Here are the mean nearest-neighbour distance and surface energy I got for 7 films that contain chromium. All values were calculated in UPET 0.3.1 with PET-OMat-S.

```
crystal         crystal structure    film  mean nearest-neighbour distance (Å)  surface energy (J/m²)
Zr4CrN5(010)                 Immm   9.0 Å                                2.184                  0.988
CrO2(100)                P4_2/mnm   4.4 Å                                1.839                  1.193
CrB2(10-11)                P6/mmm   7.7 Å                                1.850                  1.399
CrCoIrPb(110)               F-43m   4.5 Å                                2.467                  0.765
CrFeTe2(010)                 Imm2   5.7 Å                                2.648                  0.730
MnCrTe2(110)               P4/mmm  11.5 Å                                2.816                  0.263
CrCuSe2(11-20)                R3m   3.7 Å                                2.379                  0.343
```

The lowest surface energy belonged to MnCrTe2(110) (0.263 J/m²) and the highest surface energy to CrB2(10-11) (1.399 J/m²). There was a general tendency for a larger mean nearest-neighbour distance to go with a lower surface energy. CrB2(10-11) and CrO2(100) did not fit this. The mean nearest-neighbour distance of CrB2(10-11) was larger (1.850 Å against 1.839 Å), but its surface energy was higher, 1.399 J/m² against 1.193 J/m².